Crystals that contain oxygen: band gaps

Calculations with HSE06 in VASP gave the band gaps shown here for 17 crystals that contain oxygen. The crystal structures were relaxed beforehand with r2SCAN. The mean atomic mass is not a calculated result. It follows from the chemical formula.

| crystal | band gap (eV) | mean atomic mass (u) |
|---|---|---|
| PbO2 (Pa-3) | 0.0 | 80 |
| Ba2GePbO6 (P4/mmm) | 0.0 | 65 |
| Ag2O (Pn-3m) | 1.2 | 77 |
| GaO (I4/mmm) | 2.8 | 43 |
| Pb4TeSO10 (Cm) | 2.9 | 72 |
| LaAl2Cu3O6 (C2/m) | 3.2 | 40 |
| Zr2TiO6 (P-3m1) | 3.5 | 36 |
| Sr2ZrPbO6 (I4/m) | 3.9 | 57 |
| Ba2ZrTiO6 (Pmm2) | 3.9 | 51 |
| SnO2 (I-42d) | 4.0 | 50 |
| ZrTi2GeO8 (Cm) | 4.1 | 32 |
| Sr2NbGaO6 (Fm-3m) | 4.9 | 43 |
| InPO4 (I4_1/amd) | 5.2 | 35 |
| LuSc2AlO6 (P-6m2) | 5.3 | 39 |
| CaHfAl2O6 (R32) | 5.5 | 37 |
| HfGeO4 (P4/nbm) | 5.9 | 53 |
| SiGeO4 (P-6m2) | 6.2 | 27 |

Splitting the table into the 4 crystals that contain lead and the rest gives a mean band gap of 1.7 eV for the first group and 4.3 eV for the second. A higher mean atomic mass mostly goes with a smaller band gap in this set.

An exception is HfGeO4: its mean atomic mass is higher than that of Zr2TiO6 (53 u against 36 u), but its band gap is larger (5.9 eV against 3.5 eV). The comparison of Sr2ZrPbO6 with GaO is also not in line with the tendency: Sr2ZrPbO6 has the higher mean atomic mass of the two (57 u for Sr2ZrPbO6, 43 u for GaO), and nevertheless its band gap is larger (3.9 eV for Sr2ZrPbO6, 2.8 eV for GaO).